Here we list 7 point defects in crystals that contain iodine together with their substitution energy, maximum atomic spin moment and maximum gap near the Fermi level. The values are results of PBEsol calculations that we run in VASP.

```
crystal,crystal structure,defect,substitution energy (eV),max. spin moment of an atom (μB),max. gap near the Fermi level (eV)
BaSrI2F2,P2_1/m,"O-doped, cell of 24 atoms",3.8,0.51,2.89
RbKIBr,P4/mmm,"S-doped, cell of 32 atoms",2.8,0.49,3.31
Cs2IBr,I4/mmm,"Te-doped, −0.8% biaxial strain in the (001) plane, cell of 32 atoms",3.1,0.39,3.03
NaI,I4/mmm,"Hg-doped, −1.2% biaxial strain in the (001) plane, cell of 32 atoms",2.9,0.30,1.90
PbI2,–,"Tl-doped, sheet, cell of 36 atoms",1.1,0.21,1.87
NaAlI4,Pnma,"Mg-doped, cell of 24 atoms",2.2,0.18,2.33
AsI3,–,"Ge-doped, sheet, cell of 32 atoms",0.2,0.17,1.72
```

The table shows a tendency for maximum atomic spin moment and substitution energy to rise together. One departure is seen for S-doped RbKIBr, whose maximum atomic spin moment of 0.49 μB is larger than the 0.39 μB of Te-doped Cs2IBr, while its substitution energy of 2.8 eV is lower than the 3.1 eV of Te-doped Cs2IBr. The maximum atomic spin moment ranges from 0.17 μB for Ge-doped AsI3 to 0.51 μB for O-doped BaSrI2F2.

All defects here carry no charge. We take their energies for atoms exchanged with the pure elements.